### The mean nearest-neighbour distance and ionisation energy of selected films that contain arsenic, as calculated

For 15 films that contain arsenic, we report the mean nearest-neighbour distance and ionisation energy as obtained from calculations with r2SCAN+rVV10, run in the unnamed plane-wave code.

```json
[
  {"crystal": "Ca4As2O(100)", "crystal structure": "I4/mmm", "film": "4.5 Å", "mean nearest-neighbour distance (Å)": 2.556, "ionisation energy (eV)": 3.31},
  {"crystal": "Al5As3P2(11-20)", "crystal structure": "R3m", "film": "8.0 Å", "mean nearest-neighbour distance (Å)": 2.378, "ionisation energy (eV)": 5.78},
  {"crystal": "BaMg2As2(11-20)", "crystal structure": "P-3m1", "film": "11.2 Å", "mean nearest-neighbour distance (Å)": 2.766, "ionisation energy (eV)": 4.12},
  {"crystal": "RbPb2AsBr2(11-20)", "crystal structure": "P-6m2", "film": "6.4 Å", "mean nearest-neighbour distance (Å)": 3.028, "ionisation energy (eV)": 4.61},
  {"crystal": "Al4SbAs3(10-10)", "crystal structure": "–", "film": "14 Å, Sb at the surface", "mean nearest-neighbour distance (Å)": 2.464, "ionisation energy (eV)": 4.66},
  {"crystal": "AlAs(10-10)", "crystal structure": "–", "film": "14 Å, As at the surface", "mean nearest-neighbour distance (Å)": 2.424, "ionisation energy (eV)": 5.62},
  {"crystal": "FeAsSe(010)", "crystal structure": "P2_1/c", "film": "14.5 Å", "mean nearest-neighbour distance (Å)": 2.298, "ionisation energy (eV)": 4.77},
  {"crystal": "Al4As3N(10-10)", "crystal structure": "–", "film": "14 Å, N at the surface", "mean nearest-neighbour distance (Å)": 2.249, "ionisation energy (eV)": 4.96},
  {"crystal": "Al4SbAsP2(11-20)", "crystal structure": "R3m", "film": "10.0 Å", "mean nearest-neighbour distance (Å)": 2.393, "ionisation energy (eV)": 5.20},
  {"crystal": "In6SbAs2P3(10-10)", "crystal structure": "P31m", "film": "12.8 Å", "mean nearest-neighbour distance (Å)": 2.569, "ionisation energy (eV)": 5.17},
  {"crystal": "Mn2As2O7(110)", "crystal structure": "C2/m", "film": "5.2 Å", "mean nearest-neighbour distance (Å)": 1.753, "ionisation energy (eV)": 6.34},
  {"crystal": "NiAsO4(110)", "crystal structure": "I4_1md", "film": "13.2 Å", "mean nearest-neighbour distance (Å)": 1.803, "ionisation energy (eV)": 7.48},
  {"crystal": "Ga3As2P(100)", "crystal structure": "I-4m2", "film": "4.0 Å", "mean nearest-neighbour distance (Å)": 2.336, "ionisation energy (eV)": 5.46},
  {"crystal": "ZnInAsTe(11-20)", "crystal structure": "R3m", "film": "6.4 Å", "mean nearest-neighbour distance (Å)": 2.516, "ionisation energy (eV)": 5.26},
  {"crystal": "Co2As2O7(110)", "crystal structure": "C2/m", "film": "5.0 Å", "mean nearest-neighbour distance (Å)": 1.743, "ionisation energy (eV)": 6.36}
]
```

In general, the mean nearest-neighbour distance runs against the ionisation energy: where the ionisation energy is higher, the mean nearest-neighbour distance is usually smaller. One departure from this trend is AlAs(10-10): its ionisation energy of 5.62 eV is higher than that of Al4As3N(10-10) (4.96 eV), yet its mean nearest-neighbour distance, 2.424 Å, is larger than the 2.249 Å of Al4As3N(10-10). Of all entries, RbPb2AsBr2(11-20) has the largest mean nearest-neighbour distance, at 3.028 Å, while Co2As2O7(110) has the smallest mean nearest-neighbour distance, at 1.743 Å.